## Crystals that contain oxygen: band gaps

For this comparison I took 11 crystals that contain oxygen and calculated their band gaps with SCAN, using VASP 6.6.1. The atomic positions and cells had been relaxed with PBE before I ran these calculations. No calculation lies behind the mean atomic mass. The formula fixes it. Calculations like these cannot tell us whether all of these crystals can actually be made, and some of them exist only on paper.

```
crystal,structure,band gap (eV),mean atomic mass (u)
TaPb2BiO6,P4/mmm,0.000,90.0
Ir3RuO8,R-3,0.000,67.1
LaTaO4,C2/c,4.497,64.0
ZrTi2Pb3O9,P4/mmm,1.984,63.5
YTaO4,P2_1,3.524,55.6
TbVO4,I4_1/amd,0.791,45.6
Y3NbO7,Cmcm,3.210,42.9
NbO2,rutile,0.000,41.6
TiNbV2O8,Cmmm,0.000,30.9
Ti2NbVO8,C2/m,0.154,30.6
Li3Ni2SbO6,C2/c,1.141,29.7
```

If I separate the 3 crystals that contain tantalum from the others, their mean band gap comes to 2.674 eV, compared with 0.910 eV. Knowing the band gap of a crystal in this table does not help much in guessing its mean atomic mass.